The following table summarises calculated substitution energy, density of states near the Fermi level and distance to the site's neighbours for 8 silicon-doped crystals that contain phosphorus, obtained with r2SCAN in the unnamed code.

| crystal | crystal structure | defect | substitution energy (eV) | DOS within 0.4 eV of the Fermi level (states/eV per atom) | mean distance to neighbours (Å) |
|---|---|---|---|---|---|
| AlGa4P2N3 | R3m | Si-doped, cell of 30 atoms | 3.24 | 0.105 | 2.339 |
| InP | rock salt | Si-doped, cell of 32 atoms | 0.53 | 0.441 | 2.487 |
| Al2Ga2AsPN2 | P2 | Si-doped, cell of 32 atoms | 2.31 | 0.153 | 2.361 |
| AlGaPN | R3m | Si-doped, cell of 28 atoms | 2.42 | 0.132 | 1.908 |
| TaNbAsP | Imm2 | Si-doped, cell of 36 atoms | 0.97 | 0.224 | 2.591 |
| AlP | NiAs type | Si-doped, cell of 48 atoms | 2.11 | 0.180 | 2.568 |
| Th4AsP3 | Im-3m | Si-doped, cell of 32 atoms | 1.82 | 0.655 | 3.072 |
| Ga3BSbP3 | Pmm2 | Si-doped, cell of 32 atoms | 0.58 | 0.078 | 2.261 |

- Of the crystals listed, Si-doped Th4AsP3 has the largest distance to the site's neighbours (3.072 Å), while the smallest distance to the site's neighbours belongs to Si-doped AlGaPN (1.908 Å).
- In these crystals, a higher density of states near the Fermi level generally goes along with a larger distance to the site's neighbours.
- Comparing Si-doped InP with Si-doped TaNbAsP shows a departure from the tendency: Si-doped InP has the higher density of states near the Fermi level (0.441 states/eV per atom versus 0.224 states/eV per atom) but the smaller distance to the site's neighbours (2.487 Å versus 2.591 Å).
- Averaged over the 4 crystals that contain gallium, the distance to the site's neighbours is 2.217 Å, compared with 2.679 Å for the others.

Only neutral defects are treated, and their energies are taken relative to the pure elements with which atoms are exchanged.